Below are minimum direct gap, lattice parameter a and formation energy for 14 crystals of space group F-43m. Every value is a calculated result. The calculations used optB88-vdW and were run in SIESTA.

| crystal | minimum direct gap (eV) | a (Å) | formation energy (eV/atom) |
|---|---|---|---|
| LiLu4AlS8 | 1.078 | 10.85 | -2.06 |
| KSrZrNbO6 | 2.238 | 8.19 | -3.33 |
| Mg4SiPbO8 | 1.479 | 8.56 | -2.63 |
| LiLu4InS8 | 0.535 | 11.04 | -1.98 |
| SrLiZrNbO6 | 2.283 | 8.14 | -3.22 |
| ZnGa4CdO8 | 1.863 | 8.62 | -1.92 |
| ZnAl4CdO8 | 3.195 | 8.35 | -2.84 |
| ZnIn4CdO8 | 0.989 | 9.22 | -1.69 |
| BaNaZrNbO6 | 2.210 | 8.23 | -3.25 |
| LiLu4GaS8 | 0.278 | 10.89 | -1.97 |
| LiLu4ScS8 | 1.924 | 11.00 | -2.20 |
| Sc4ZnCdO8 | 3.044 | 8.93 | -3.25 |
| Mg4SiSnO8 | 2.909 | 8.46 | -2.82 |
| BaNaZrTaO6 | 2.600 | 8.22 | -3.33 |

- Crystals with a higher formation energy mostly have a smaller minimum direct gap.
- The tendency does not hold for every pair. For ZnAl4CdO8, the formation energy is higher than for KSrZrNbO6 (-2.84 eV/atom and -3.33 eV/atom), but the minimum direct gap is larger (3.195 eV and 2.238 eV).
- The series LiLu4AlS8 1.078 eV, LiLu4GaS8 0.278 eV, LiLu4InS8 0.535 eV replaces one element by the next one down its group. The minimum direct gap does not change in one direction along it.
- Of all crystals in the table, ZnAl4CdO8 has the largest minimum direct gap, with 3.195 eV. LiLu4GaS8 has the smallest, with 0.278 eV.